**Calculated bulk modulus and volume per atom of crystals that contain tin**

The following table reports calculated bulk modulus and volume per atom for 17 crystals that contain tin. The calculations were made with PBEsol, and Quantum ESPRESSO was used throughout. The values of mean atomic mass are taken from the formula of each crystal and were not calculated.

```
crystal	structure	mean atomic mass (u)	bulk modulus (GPa)	volume per atom (Å³)
SnO	rock salt	67	106.56	15.95
SiSnC2	P-4m2	43	175.29	12.87
Li2AuSn	F-43m	82	66.04	16.65
Mg2Sn	antifluorite	56	44.26	25.41
SnO2	P4_2/mnm	50	191.05	12.24
LaYSn6	Fm-3m	118	64.77	25.74
Sn4TeSe2S	Pmmm	99	55.50	26.65
CsSnCl3	cubic perovskite	72	26.15	33.68
GeSnSeS	R3m	76	49.13	22.76
Sn3N4	Fd-3m	59	178.75	13.20
SnC	P6_3mc	65	135.58	16.00
Si2SnC	Fmm2	47	99.47	18.55
Cd3SnS4	P4/mmm	73	76.05	20.60
SiSn	Pmma	73	59.89	26.55
TiSi2SnO8	I-4m2	29	222.15	10.15
Cs2SnF6	Fm-3m	55	14.65	21.17
In2Sn	antifluorite	116	42.70	29.30
```

Of the crystals in the table, TiSi2SnO8 has the highest bulk modulus, at 222.15 GPa, and Cs2SnF6 the lowest, at 14.65 GPa. Taken as a whole, the table shows a smaller volume per atom for crystals whose bulk modulus is higher. An exception is found in Sn4TeSe2S and Cs2SnF6. The bulk modulus of Sn4TeSe2S is higher (55.50 GPa against 14.65 GPa), but its volume per atom, at 26.65 Å³, is larger than that of Cs2SnF6, at 21.17 Å³. Taking separately the 3 crystals that contain oxygen, one obtains a mean bulk modulus of 173.25 GPa. The remaining crystals give 77.73 GPa.